Here you will find 8 films that contain silicon, each with its band gap, electron affinity and surface energy as calculated in VASP at the LDA level.

```
crystal,crystal structure,film,band gap (eV),electron affinity (eV),surface energy (J/m²)
Si2GeC(100),Pmn2_1,10.1 Å,0.281,4.79,1.20
ZnSiAsP(11-20),R3m,7.7 Å,0.483,4.93,0.82
TiSiO4(010),Cmmm,9.4 Å,0.530,7.13,1.53
ZnSiN2(11-20),R3m,6.1 Å,1.466,4.41,1.49
Si2GeN4(010),P2_1/m,5.9 Å,1.654,4.77,2.77
SiGeO4(100),Pmn2_1,5.5 Å,2.966,5.35,1.61
SiO2(001),P4_32_12,5.2 Å,3.326,4.54,2.29
MgSiO3(11-20),R-3,4.7 Å,3.856,3.10,1.66
```

Of all the crystals listed, MgSiO3(11-20) comes out with the largest band gap (3.856 eV), while Si2GeC(100) has the smallest (0.281 eV). In general, where the band gap is larger, the surface energy is higher too, with some exceptions. MgSiO3(11-20) does not fit this tendency. Its band gap is larger than that of Si2GeN4(010) (3.856 eV against 1.654 eV), yet its surface energy is lower (1.66 J/m² against 2.77 J/m²). Splitting the table helps here: 4 crystals contain oxygen, with a mean band gap of 2.670 eV, against 0.971 eV for the others.